## Worked example on crystals of three elements: band gaps

For this exercise, the band gaps of 6 crystals of three elements were calculated with PBE, using GPAW, and collected in the table below. All crystal structures had been relaxed beforehand with r2SCAN+rVV10. The mean atomic mass needed no calculation of the kind described above, since it followed from the formula alone.

| crystal | band gap (eV) | mean atomic mass (u) |
|---|---|---|
| Sb4Te3S3 (C2/m) | 0.0 | 96.60 |
| As4Te3S3 (C2/m) | 0.0 | 77.87 |
| Ga4Te3S3 (C2/m) | 0.0 | 75.79 |
| MoTe4Br (P-1) | 0.8 | 114.38 |
| SnPbBr4 (P4/nmm) | 1.1 | 107.59 |
| SnPbF4 (P4/nmm) | 3.3 | 66.98 |

In this table, the band gap and the mean atomic mass showed no clear relation to each other. The 3 crystals that contain sulfur had a mean band gap of 0.0 eV, against 1.7 eV for the rest.